# Crystals of space group R3 compared by formation energy, lattice parameter a, band gap and density

None of the values in this table are measured. The formation energy, lattice parameter a, band gap and density of these 6 crystals of space group R3 come from RPBE calculations carried out in GPAW.

```
crystal	formation energy (eV/atom)	a (Å)	band gap (eV)	density (g/cm³)
Al3InO6	-2.35	5.0484	3.4	4.84
Mg2TiSiO6	-2.58	5.0081	3.3	3.64
AlIn3O6	-1.68	5.4245	1.6	6.34
Ru4Si3Ge	-0.49	6.7634	0.2	8.41
Ru4Si3Pb	-0.17	6.8650	0.0	9.53
Ru4Si3C	-0.18	6.8266	0.0	8.02
```

Every crystal holds the same place in the ranking by formation energy as in the ranking by lattice parameter a. It helps to group the crystals. Those that contain oxygen, 3 in all, have a mean formation energy of −2.20 eV/atom, while the others come to −0.28 eV/atom. As a rule, band gaps from RPBE are smaller than those found by measurement.